Density of states near the Fermi level and work function for films with (100) faces

The density of states near the Fermi level and work function given below for 7 films with (100) faces were obtained from PBEsol calculations performed with SIESTA. Structural relaxation had been carried out with r2SCAN before the present calculations.

\begin{tabular}{lrrrr}
\hline
crystal & crystal structure & film & DOS within 0.2 eV of the Fermi level (states/eV per atom) & work function (eV) \\
\hline
NiPdSi2(100) & P2\_1 & 9.0 Å & 0.4 & 4.919 \\
RuWN(100) & P4/nmm & 4.2 Å & 0.7 & 4.476 \\
HfNi2Si2(100) & I4/mmm & 3.7 Å & 0.6 & 4.266 \\
SrCu2Sb2(100) & P4/nmm & 9.0 Å & 0.4 & 3.882 \\
Nb2CN(100) & Imm2 & 4.5 Å & 0.8 & 3.680 \\
TaMo2(100) & Fmmm & 7.9 Å & 1.1 & 3.438 \\
YScSb(100) & P4/nmm & 6.4 Å & 1.4 & 2.863 \\
\hline
\end{tabular}

As a rule, though not in every case, the density of states near the Fermi level is lower for crystals whose work function is larger. The trend does not hold for RuWN(100) and SrCu2Sb2(100). The work function is larger for RuWN(100) (4.476 eV) than for SrCu2Sb2(100) (3.882 eV), but the density of states near the Fermi level of RuWN(100), 0.7 states/eV per atom, is higher than the 0.4 states/eV per atom of SrCu2Sb2(100).